Using VASP at the PBEsol level, I obtained the distance to the site's neighbours and change in volume per atom of 10 point defects in crystals that contain gallium, as listed below.

```json
[
  {"crystal": "AlGa2In2As5", "crystal structure": "R3m", "defect": "Sn-doped, cell of 30 atoms", "mean distance to neighbours (Å)": 2.621, "change in volume (%)": 0.83},
  {"crystal": "AlGaIn3P5", "crystal structure": "Imm2", "defect": "10% Se", "mean distance to neighbours (Å)": 2.632, "change in volume (%)": 2.15},
  {"crystal": "GaAlAs2", "crystal structure": "F-43m", "defect": "25% Sn", "mean distance to neighbours (Å)": 2.631, "change in volume (%)": 3.82},
  {"crystal": "AlGaInAs3", "crystal structure": "P3m1", "defect": "11.1% Si", "mean distance to neighbours (Å)": 2.445, "change in volume (%)": 0.35},
  {"crystal": "AlGa3P2N2", "crystal structure": "Cmm2", "defect": "8.33% Zn", "mean distance to neighbours (Å)": 2.206, "change in volume (%)": -0.38},
  {"crystal": "AlGa2In3N6", "crystal structure": "Cm", "defect": "8.33% C", "mean distance to neighbours (Å)": 2.064, "change in volume (%)": 0.77},
  {"crystal": "GaIn7As8", "crystal structure": "Pmm2", "defect": "N-doped, cell of 32 atoms", "mean distance to neighbours (Å)": 2.169, "change in volume (%)": -3.78},
  {"crystal": "Ga3InN4", "crystal structure": "R3m", "defect": "6.25% C", "mean distance to neighbours (Å)": 2.061, "change in volume (%)": 0.39},
  {"crystal": "Zn2GaCuSe4", "crystal structure": "R3m", "defect": "25% Al, +1% biaxial strain in the (0001) plane", "mean distance to neighbours (Å)": 2.475, "change in volume (%)": 5.24},
  {"crystal": "Al6GaN7", "crystal structure": "R3m", "defect": "4.17% Si", "mean distance to neighbours (Å)": 1.797, "change in volume (%)": -0.43}
]
```

Crystals with a larger change in volume per atom mostly have a larger distance to the site's neighbours as well. I note an exception in AlGa2In3N6 with 8.33% C and AlGaInAs3 with 11.1% Si: AlGa2In3N6 with 8.33% C has the larger change in volume per atom (0.77 %, against 0.35 % for AlGaInAs3 with 11.1% Si), while its distance to the site's neighbours of 2.064 Å is smaller than the 2.445 Å of AlGaInAs3 with 11.1% Si. The mean distance to the site's neighbours is 2.032 Å among the 4 crystals that contain nitrogen and 2.495 Å among the others.